# Results for phosphorus vacancies in crystals that contain phosphorus: defect formation energy, outward shift of the neighbours and maximum shift of a host atom

For 17 phosphorus vacancies in crystals that contain phosphorus, the table gives the defect formation energy, outward shift of the neighbours and maximum shift of a host atom as we calculate them with PET-OMat-S, using UPET 0.3.1.

| crystal | crystal structure | defect | defect formation energy (eV) | mean outward shift of neighbours (Å) | max. shift of a host atom (Å) |
|---|---|---|---|---|---|
| ZnGeAsP | R3m | P vacancy, cell of 27 atoms | 1.2 | -0.2 | 0.31 |
| Ga2PN | P3m1 | P vacancy (site 1 of 3), cell of 35 atoms | 1.4 | -0.2 | 0.32 |
| In2SbP | P3m1 | P vacancy, cell of 35 atoms | 1.7 | -0.2 | 1.07 |
| MgVPBr | P4/mmm | P vacancy, cell of 31 atoms | 2.2 | 0.3 | 0.53 |
| Ga2In5P7 | Imm2 | P vacancy (site 1 of 4), cell of 27 atoms | 2.3 | -0.1 | 0.48 |
| Al3GaIn2P6 | Cm | P vacancy (site 4 of 4), cell of 35 atoms | 2.4 | -0.1 | 0.41 |
| AgBiP2Se6 | – | P vacancy (site 1 of 2), sheet, cell of 29 atoms | 2.4 | -0.5 | 1.04 |
| Rh2P | antifluorite | P vacancy, cell of 23 atoms | 2.7 | 0.0 | 0.01 |
| Ga4P3N | P-4m2 | P vacancy (site 1 of 2), cell of 31 atoms | 2.7 | -0.1 | 0.15 |
| Ga3In2P3S3 | Pmm2 | P vacancy (next to 4 Ga), cell of 32 atoms | 3.1 | -0.2 | 0.52 |
| Ga5InP6 | Pmm2 | P vacancy (site 1 of 4), cell of 23 atoms | 3.2 | -0.1 | 0.26 |
| Ga3AsP2 | I-4m2 | P vacancy, cell of 29 atoms | 3.2 | -0.1 | 0.26 |
| AlInP2 | P-4m2 | P vacancy (next to 4 Al), cell of 31 atoms | 3.8 | -0.1 | 0.10 |
| Al2Ga3P5 | R3m | P vacancy (site 2 of 5), cell of 29 atoms | 3.9 | -0.1 | 0.13 |
| AlP | zinc blende | P vacancy, cell of 31 atoms | 3.9 | -0.1 | 0.09 |
| Nb2AsP | Imm2 | P vacancy, cell of 35 atoms | 4.1 | 0.0 | 0.07 |
| BaRu2P2 | I4/mmm | P vacancy, cell of 24 atoms | 4.4 | 0.0 | 0.05 |

Of all entries, the P vacancy in In2SbP shows the largest maximum shift of a host atom (1.07 Å) and the P vacancy in Rh2P the smallest maximum shift of a host atom (0.01 Å). We see maximum shift of a host atom and defect formation energy move in opposite directions in most rows: a crystal with a larger maximum shift of a host atom usually has a lower defect formation energy. The P vacancy in AgBiP2Se6 and the P vacancy in ZnGeAsP go against this tendency: the P vacancy in AgBiP2Se6 has the larger maximum shift of a host atom (1.04 Å against 0.31 Å), yet its defect formation energy is higher, 2.4 eV against 1.2 eV.